Calculated band gap and formation energy of crystals that contain potassium

The table below lists the band gap and formation energy of 11 crystals that contain potassium, which we calculate with PBEsol in SIESTA.

| crystal | band gap (eV) | formation energy (eV/atom) |
|---|---|---|
| KLaC2O6 (Pmn2_1) | 3.777 | -2.25 |
| KNaNb2O6 (Pmm2) | 1.734 | -2.68 |
| K2PdCl4 (P4/mmm) | 1.405 | -1.57 |
| K4AgAuSbAs (Cm) | 1.039 | -0.46 |
| K5Ca2P3 (I4/mmm) | 0.601 | -0.60 |
| RbKAg8Te3Se3 (Pmm2) | 0.000 | -0.27 |
| KZn2Al2 (I4/mmm) | 0.000 | 0.15 |
| K4P3 (Cmcm) | 0.000 | -0.46 |
| K4NiPtH4 (P4/mmm) | 0.000 | -0.15 |
| KNaNb2S6 (Pmm2) | 0.000 | -1.05 |
| KNaNb2Se6 (Pmm2) | 0.000 | -0.77 |

On the whole, the formation energy falls as the band gap rises, with some exceptions. K4AgAuSbAs and KNaNb2S6 go against this tendency: K4AgAuSbAs has the larger band gap (1.039 eV against 0.000 eV), yet its formation energy is higher (-0.46 eV/atom against -1.05 eV/atom).

The series KNaNb2O6 -2.68 eV/atom, KNaNb2S6 -1.05 eV/atom, KNaNb2Se6 -0.77 eV/atom differs only in one element, taken from successive rows of one group, and the formation energy rises throughout. The 3 crystals that contain sodium have a mean formation energy of -1.50 eV/atom, the others a mean of -0.70 eV/atom.